**Calculated minimum direct gaps of crystals that contain oxygen**

For 9 crystals that contain oxygen, the minimum direct gaps were calculated with MS-B86bl in VASP. The values are given below. Prior to these calculations, all structures had been relaxed with r2SCAN. The column of mean atomic mass was obtained from the formula alone.

```
crystal	mean atomic mass (u)	minimum direct gap (eV)
Al2O3 (C2/m)	20	5.56
MgCdO2 (Pmmn)	42	1.88
ZnO (R3m)	41	0.88
MgZnO2 (Pmmn)	30	3.20
Ga2O3 (C2/m)	37	2.69
In2O3 (C2/m)	56	1.31
InGaZnO4 (R3m)	45	1.45
CoBiO3 (R3m)	63	0.76
CaMgO2 (Pmmn)	24	4.82
```

- Where the mean atomic mass is higher, the minimum direct gap is mostly smaller.
- Against the tendency, the minimum direct gap of InGaZnO4 is larger than that of ZnO (1.45 eV against 0.88 eV), although InGaZnO4 has the higher mean atomic mass (45 u against 41 u).
- Al2O3 has the largest minimum direct gap (5.56 eV) and CoBiO3 the smallest minimum direct gap (0.76 eV).
- The minimum direct gap falls step by step along Al2O3 5.56 eV, Ga2O3 2.69 eV, In2O3 1.31 eV, where only one element changes, down its group.